# Calculated density and mean nearest-neighbour distance of crystals of two elements

In this section I turn to 14 crystals of two elements. Their density and mean nearest-neighbour distance, as listed below, come from calculations with EAM that I carried out in LAMMPS 22 Jul 2025. Unlike the other columns, the mean atomic mass requires no calculation of the kind described here, since it is fixed by the formula.

| crystal | density (g/cm³) | mean atomic mass (u) | mean nearest-neighbour distance (Å) |
|---|---|---|---|
| TiAl4 (I4/mmm) | 3.05 | 31.2 | 2.87 |
| AlAg (P4/mmm) | 6.68 | 67.4 | 2.86 |
| NiCu3 (Pmmm) | 8.83 | 62.3 | 2.51 |
| Co3Cu (I4/mmm) | 8.84 | 60.1 | 2.52 |
| Cu5W (P6_322) | 11.10 | 83.6 | 2.58 |
| WMo6 (C2/m) | 11.48 | 108.5 | 2.73 |
| TaCo2 (cubic Laves) | 12.70 | 99.6 | 2.54 |
| WMo2 (CdI2 type) | 13.16 | 125.2 | 2.73 |
| Ta2Co (antifluorite) | 13.75 | 140.3 | 2.55 |
| Ta7Ni6 (R-3m) | 14.52 | 124.5 | 2.56 |
| Ni3Pt2 (I4/mmm) | 15.24 | 113.2 | 2.50 |
| TiW3 (Fm-3m) | 15.24 | 149.8 | 2.77 |
| W3Mo (P-1) | 16.93 | 161.9 | 2.73 |
| AgAu7 (Pmmm) | 18.25 | 185.8 | 2.86 |

I have looked for a pattern linking mean nearest-neighbour distance and mean atomic mass in these data and found none that is clear. The largest mean nearest-neighbour distance in the table belongs to TiAl4 and the smallest to Ni3Pt2.